# Calculated shear modulus, elastic constant C12, lattice parameter a and longitudinal speed of sound of crystals with the rock-salt structure

Listed below are 12 crystals with the rock-salt structure with their shear modulus, elastic constant C12, lattice parameter a and longitudinal speed of sound, as computed with PET-OMAD-S in UPET.

| crystal | shear modulus (GPa) | C12 (GPa) | a (Å) | longitudinal speed of sound (km/s) |
|---|---|---|---|---|
| KCl | 9.8 | 6.2 | 6.242 | 3.900 |
| NaCl | 15.3 | 10.9 | 5.611 | 4.558 |
| ScS | 58.3 | 23.8 | 5.145 | 6.976 |
| ZrB | 81.2 | 35.5 | 4.865 | 6.441 |
| ZrP | 59.2 | 41.7 | 5.233 | 6.197 |
| LuS | 31.4 | 52.9 | 5.314 | 4.161 |
| TaB | 172.1 | 86.5 | 4.569 | 5.942 |
| ZrN | 134.1 | 94.8 | 4.550 | 7.513 |
| SiC | 283.3 | 122.4 | 4.037 | 12.539 |
| TiC | 157.2 | 143.8 | 4.293 | 9.839 |
| VN | 153.4 | 168.5 | 4.071 | 9.069 |
| NiH | 104.9 | 183.9 | 3.670 | 6.884 |

Where the lattice parameter a is larger, the elastic constant C12 is mostly lower. Although LuS has a larger lattice parameter a than ScS (5.314 Å and 5.145 Å), its elastic constant C12 of 52.9 GPa is higher than the 23.8 GPa of ScS. The lattice parameter a is largest for KCl, at 6.242 Å, and smallest for NiH, at 3.670 Å.